**Results for crystals that contain tellurium: electronic permittivity and minimum direct gap**

The electronic permittivity and minimum direct gap of 6 crystals that contain tellurium were computed at the HLE16 level with VASP. The table below gives the results. The crystal structures had been relaxed with r2SCAN before these calculations. No calculation was needed for the mean atomic mass, which followed from the formula.

| crystal | structure | electronic relative permittivity | minimum direct gap (eV) | mean atomic mass (u) |
|---|---|---|---|---|
| BeTe | zinc blende | 6.271 | 4.054 | 68.3 |
| MgTe | wurtzite | 4.310 | 3.410 | 76.0 |
| Mg3ZnTe4 | P-43m | 4.752 | 2.833 | 81.1 |
| ZnTe | zinc blende | 6.373 | 2.119 | 96.5 |
| AlAgTe2 | I-42d | 6.185 | 1.886 | 97.5 |
| AlGaCu2Te2Se2 | C2 | 7.090 | 1.373 | 79.6 |

BeTe had the largest minimum direct gap, at 4.054 eV, and AlGaCu2Te2Se2 the smallest, at 1.373 eV. Where the mean atomic mass was higher, the minimum direct gap was usually smaller. ZnTe and AlGaCu2Te2Se2 went against this tendency. ZnTe had the higher mean atomic mass (96.5 u against 79.6 u), yet its minimum direct gap (2.119 eV) was larger than that of AlGaCu2Te2Se2 (1.373 eV).